### Computed mean nearest-neighbour distance and formation energy for crystals of space group Pa-3

Table 1 lists the mean nearest-neighbour distance and formation energy of 10 crystals of space group Pa-3. I calculated all values with MACE-MPA-0 in MACE 0.3.16.

| crystal | mean nearest-neighbour distance (Å) | formation energy (eV/atom) |
|---|---|---|
| GeO2 | 1.9486 | -1.563 |
| MnS2 | 2.2564 | -0.505 |
| PbO2 | 2.2303 | -0.955 |
| P2C | 2.1891 | 1.361 |
| PdS2 | 2.1928 | -0.205 |
| WP2 | 2.3148 | 0.193 |
| MoP2 | 2.3091 | 0.074 |
| AgAs2 | 2.5004 | 0.193 |
| RuO2 | 2.0194 | -1.056 |
| SnO2 | 2.1064 | -1.724 |

The calculated formation energy is lowest for SnO2, with -1.724 eV/atom, and highest for P2C, with 1.361 eV/atom. I observe a general tendency for the formation energy to be higher in crystals whose mean nearest-neighbour distance is larger, with some exceptions. An exception is MnS2: its mean nearest-neighbour distance of 2.2564 Å is larger than that of P2C (2.1891 Å), but its formation energy is lower, -0.505 eV/atom compared with 1.361 eV/atom. In the series GeO2 -1.563 eV/atom, SnO2 -1.724 eV/atom, PbO2 -0.955 eV/atom, where only one element changes down a group, the formation energy does not change in one direction throughout. I find a clear difference in formation energy between P2C and PdS2, 1.361 eV/atom against -0.205 eV/atom, even though their mean nearest-neighbour distances are close at 2.1891 Å and 2.1928 Å.